# Tabulated density of states near the Fermi level, change in volume per atom and distance to the site's neighbours for point defects in crystals that contain tellurium

Collected below are the density of states near the Fermi level, change in volume per atom and distance to the site's neighbours of 13 point defects in crystals that contain tellurium, obtained from PBE+D3(BJ) calculations carried out with VASP 6.6.1.

| crystal | crystal structure | defect | DOS within 0.4 eV of the Fermi level (states/eV per atom) | change in volume (%) | mean distance to neighbours (Å) |
|---|---|---|---|---|---|
| PtTeS | P3m1 | Bi-doped, cell of 27 atoms | 0.3 | 0.90 | 2.7443 |
| IrTe2 | CdI2 type | 16.7% Nb | 0.5 | 1.89 | 2.8123 |
| Y2Te5 | Cmcm | P-doped, cell of 28 atoms | 0.3 | −1.46 | 3.0798 |
| Hf2TeSe2S | P3m1 | Br-doped, +1.2% biaxial strain in the (0001) plane, cell of 24 atoms | 0.3 | 0.95 | 2.8062 |
| WTe2 | Pmn2_1 | 6.25% I | 0.3 | 1.73 | 2.8542 |
| As2TeC2 | P-3m1 | I-doped, cell of 35 atoms | 0.2 | 0.02 | 2.4085 |
| PdTeSe | P3m1 | Br-doped, cell of 36 atoms | 0.5 | 0.87 | 2.7060 |
| MoTeS | P3m1 | 8.33% I | 0.2 | 0.15 | 2.7387 |
| BiSbTe3 | Cm | 5.56% As | 0.2 | −2.22 | 2.7702 |
| Hf2SnTe6 | P-3m1 | Bi-doped, cell of 36 atoms | 0.4 | 0.35 | 3.0371 |
| Hf4Te5Se3 | P3m1 | 16.7% P | 0.3 | −2.01 | 2.5580 |
| HfTe2 | CdI2 type | Cl-doped, cell of 27 atoms | 0.3 | −0.32 | 2.6771 |
| ScVTe2Se2 | P-6m2 | Sb-doped, cell of 24 atoms | 0.7 | 2.03 | 2.7326 |

At the upper end of the distance to the site's neighbours values stands P-doped Y2Te5 with 3.0798 Å. The lower end is held by I-doped As2TeC2, with 2.4085 Å. In this set, knowing the distance to the site's neighbours of a crystal says little about its change in volume per atom. A close match in distance to the site's neighbours does not guarantee a similar change in volume per atom. For MoTeS with 8.33% I and Sb-doped ScVTe2Se2, the distance to the site's neighbours is 2.7387 Å and 2.7326 Å, whereas the change in volume per atom is 0.15 % and 2.03 %.